Please find below the Young's modulus, volume per atom and formation energy of 11 crystals that contain antimony, which I calculated with SevenNet-l3i5+D3(BJ) in SevenNet. Unlike the other columns, the mean atomic mass is taken from the formula rather than from the calculations.

\begin{tabular}{lrrrrr}
\hline
crystal & structure & mean atomic mass (u) & Young's modulus (GPa) & volume per atom (Å³) & formation energy (eV/atom) \\
\hline
Ga4SbAs2P & Amm2 & 72.68 & 74.46 & 23.407 & -0.2534 \\
Y4NbBi2SbO14 & C2/m & 55.10 & 190.41 & 13.989 & -2.6060 \\
Bi2Sb2Te2Se3S & Cm & 118.57 & 41.76 & 28.254 & -0.2837 \\
HgSbAsO6 & P312 & 54.81 & 97.94 & 12.719 & -1.1443 \\
AlGa2InSb4 & Cm & 96.04 & 42.42 & 29.914 & -0.0703 \\
BiSbSe3 & R3m & 113.53 & 46.13 & 27.011 & -0.3419 \\
BiSbTeSe2 & R-3m & 123.26 & 40.54 & 28.944 & -0.2664 \\
Sb2S3 & R-3m & 67.94 & 56.57 & 23.039 & -0.3572 \\
Sr2Ca2BiSbO & I4mm & 86.02 & 54.49 & 27.655 & -1.6723 \\
Ga3SbO6 & R3 & 42.69 & 160.92 & 11.028 & -1.6532 \\
BiSb5Te7Se2 & Cm & 124.59 & 40.80 & 30.660 & -0.1850 \\
\hline
\end{tabular}

The Young's modulus is highest for Y4NbBi2SbO14 and lowest for BiSbTeSe2, at 190.41 GPa and 40.54 GPa. There is a general tendency for the Young's modulus to be lower where the mean atomic mass is higher. An exception can be seen in Ga4SbAs2P, whose mean atomic mass (72.68 u) is higher than that of Sb2S3 (67.94 u), while its Young's modulus (74.46 GPa) is higher than that of Sb2S3 (56.57 GPa).

The calculations do not establish that all of these crystals can be made. Some of them have so far been described only on paper.